### Minimum direct gaps across crystals of three elements

The minimum direct gaps below were calculated for 9 crystals of three elements with r2SCAN+D3(BJ), using GPAW. The geometries used here were relaxed with LDA beforehand. The mean atomic mass is not a calculated result but follows from the formula.

| crystal | mean atomic mass (u) | minimum direct gap (eV) |
|---|---|---|
| ZnCd3Te4 (P-43m) | 114.13 | 1.480 |
| K2SeBr6 (Fm-3m) | 70.73 | 2.115 |
| MgZn2Se3 (P3m1) | 65.33 | 2.279 |
| Ga3As2P (Imm2) | 65.00 | 1.697 |
| CsGe3P3 (Pmc2_1) | 63.39 | 1.564 |
| NaLi2Bi (Heusler) | 61.46 | 1.498 |
| NaGe3P3 (Pmc2_1) | 47.69 | 1.650 |
| LiGe3P3 (Pmc2_1) | 45.39 | 1.341 |
| MgZn2O3 (P3m1) | 33.84 | 1.831 |

The minimum direct gap says little about the mean atomic mass in this set of crystals.